# Worked example: longitudinal speed of sound, transverse speed of sound and bulk modulus of crystals of space group P-4m2

Using the unnamed code with PBEsol, longitudinal speed of sound, transverse speed of sound and bulk modulus were computed for 11 crystals of space group P-4m2, and these values make up the table below.

| crystal | longitudinal speed of sound (km/s) | transverse speed of sound (km/s) | bulk modulus (GPa) |
|---|---|---|---|
| InAlN2 | 6.999 | 3.77 | 166.04 |
| Al2AsP | 6.657 | 3.72 | 79.37 |
| RhIrMo6 | 6.080 | 3.06 | 294.65 |
| Ga3CuP2S2 | 5.789 | 3.19 | 85.95 |
| NbPt2Mo5 | 5.591 | 2.72 | 275.50 |
| Ga2AsP | 5.431 | 3.17 | 76.84 |
| Ti2Al2Cu2PtRh | 5.305 | 2.34 | 179.46 |
| GaInAsP | 4.813 | 2.69 | 68.05 |
| Al3AgAs2Se2 | 4.791 | 2.42 | 66.45 |
| In2AsP | 4.342 | 2.34 | 60.32 |
| In2SbAs | 3.724 | 1.99 | 48.52 |

If the rows are compared pairwise, the one with the higher longitudinal speed of sound usually also has the higher transverse speed of sound. Compare Ti2Al2Cu2PtRh with Al3AgAs2Se2. With 5.305 km/s against 4.791 km/s, Ti2Al2Cu2PtRh has the higher longitudinal speed of sound, and still its transverse speed of sound is lower: 2.34 km/s against 2.42 km/s.